Scope: 11 films that contain thorium. Quantities: surface energy and mean nearest-neighbour distance. Method: PET-OMat-S, run in UPET 0.3.1.

| crystal | crystal structure | film | surface energy (J/m²) | mean nearest-neighbour distance (Å) |
|---|---|---|---|---|
| ThB12(001) | Fm-3m | 7.6 Å | 3.1 | 1.770 |
| ThGaRh(10-10) | P-62m | 12.3 Å | 1.3 | 2.752 |
| ThPd(001) | Pnma | 5.8 Å | 1.2 | 2.818 |
| ThPdSn(110) | half-Heusler | 9.5 Å | 1.2 | 2.830 |
| Th2CoN3(100) | Immm | 3.5 Å | 1.2 | 2.073 |
| ThAg2(11-20) | P6/mmm | 9.6 Å | 1.1 | 2.958 |
| ThSiO4(110) | I4_1/amd | 5.0 Å | 1.0 | 1.770 |
| ThHg2(11-20) | P6_3/mmc | 7.2 Å | 0.9 | 3.090 |
| ThCd2(11-20) | P6/mmm | 12.5 Å | 0.9 | 3.082 |
| ThBi2(100) | P4/nmm | 6.8 Å | 0.8 | 3.258 |
| Th3Na(111) | Cu3Au type | 11.4 Å | 0.8 | 3.447 |

Sorting by surface energy shows a tendency: a higher surface energy is usually paired with a smaller mean nearest-neighbour distance. The tendency does not hold for ThPd(001) and ThSiO4(110). Although ThPd(001) has the higher surface energy, 1.2 J/m² against 1.0 J/m², its mean nearest-neighbour distance of 2.818 Å is larger than the 1.770 Å of ThSiO4(110).